Here we have 8 crystals of two elements. For each one, the density of states near the Fermi level and maximum atomic spin moment were calculated with HLE17 in VASP 6.6.1. The atoms were not relaxed in these runs. That step had been done before, with PBEsol.

| crystal | DOS within 0.2 eV of the Fermi level (states/eV per atom) | max. spin moment of an atom (μB) |
|---|---|---|
| Mn3Ga4 (Immm) | 0.45 | 3.8 |
| Fe3N (P-6m2) | 0.99 | 2.8 |
| Mn3B4 (Immm) | 0.28 | 2.8 |
| Al3Fe4 (I4/mmm) | 0.42 | 2.5 |
| Co8Pt (I4/mmm) | 0.78 | 1.8 |
| AlCo3 (Cu3Au type) | 0.61 | 1.5 |
| Al3Co4 (I4/mmm) | 0.62 | 1.4 |
| VO2 (rutile) | 0.44 | 1.3 |

The density of states near the Fermi level and the maximum atomic spin moment do not track each other here. Knowing one tells you little about the other. Mn3Ga4 has the largest maximum atomic spin moment here, 3.8 μB. VO2 has the smallest, 1.3 μB.